Calculations with PBE in VASP 6.6.1 give the Young's modulus and maximum zone-centre phonon frequency without LO shift shown here. The set holds 13 crystals of space group P3m1.

<table>
<tr><th>crystal</th><th>Young's modulus (GPa)</th><th>max. phonon at Γ, no LO shift (cm⁻¹)</th></tr>
<tr><td>YAlIn2N4</td><td>118.7</td><td>738.32</td></tr>
<tr><td>GaBPN</td><td>280.1</td><td>858.67</td></tr>
<tr><td>TaVC</td><td>313.1</td><td>646.04</td></tr>
<tr><td>Ga2InAs2P</td><td>88.2</td><td>312.17</td></tr>
<tr><td>ScGaN2</td><td>154.8</td><td>601.45</td></tr>
<tr><td>SrAlCdSi2</td><td>62.3</td><td>309.62</td></tr>
<tr><td>HgSiPN</td><td>109.6</td><td>914.47</td></tr>
<tr><td>Si3PbC4</td><td>307.4</td><td>885.55</td></tr>
<tr><td>LaYS3</td><td>36.8</td><td>278.98</td></tr>
<tr><td>Al4GaInSb6</td><td>67.7</td><td>314.22</td></tr>
<tr><td>Zn3SeS2</td><td>79.7</td><td>317.51</td></tr>
<tr><td>NbMoCN</td><td>488.2</td><td>638.01</td></tr>
<tr><td>Mg4Te2SeS</td><td>37.2</td><td>348.54</td></tr>
</table>

- Maximum zone-centre phonon frequency without LO shift spans from 278.98 cm⁻¹ for LaYS3 to 914.47 cm⁻¹ for HgSiPN. So HgSiPN has the highest maximum zone-centre phonon frequency without LO shift and LaYS3 the lowest maximum zone-centre phonon frequency without LO shift.
- In most cases, the maximum zone-centre phonon frequency without LO shift is higher when the Young's modulus is higher. This is a tendency, not a law.
- Take NbMoCN and HgSiPN. NbMoCN has the higher Young's modulus, 488.2 GPa against 109.6 GPa. But its maximum zone-centre phonon frequency without LO shift is lower, 638.01 cm⁻¹ against 914.47 cm⁻¹.
- The 5 crystals that contain nitrogen have a mean maximum zone-centre phonon frequency without LO shift of 750.18 cm⁻¹. The others average 426.58 cm⁻¹.